The following Poisson's ratio, density of states near the Fermi level, density and longitudinal speed of sound values were obtained from VASP calculations with PBE. The set comprised 11 crystals that contain nickel.

```
crystal	structure	Poisson's ratio	DOS within 0.2 eV of the Fermi level (states/eV per atom)	density (g/cm³)	longitudinal speed of sound (km/s)
Ni2RuSi6	I4/mmm	0.3633	0.305	5.111	6.487
NiPdBi2	P-3m1	0.3559	0.602	11.206	3.406
CoNiPd	P3m1	0.3076	1.274	9.849	5.448
NiPd3	Cu3Au type	0.3499	1.811	10.945	4.729
ZnAl3FeNi3	P4mm	0.2947	0.593	6.538	6.350
LiZr2InNi	Cmmm	0.2901	0.862	6.500	4.401
TiNiSb	half-Heusler	0.3011	1.127	7.193	5.298
TaNi2Ru	P4/mmm	0.2968	0.879	12.545	5.544
TaNiO4	Cmmm	0.2697	0.333	7.651	5.583
Ni3Sb	Cu3Au type	0.3333	0.923	9.487	5.116
Ni2CuIr	Pmmm	0.3161	1.442	12.726	5.054
```

Of all entries, Ni2RuSi6 had the highest Poisson's ratio (0.3633) and TaNiO4 the lowest (0.2697). Sorting the entries by Poisson's ratio did not bring any order into the longitudinal speed of sound. The mean Poisson's ratio was 0.3378 among the 3 crystals that contain palladium and 0.3081 among the rest.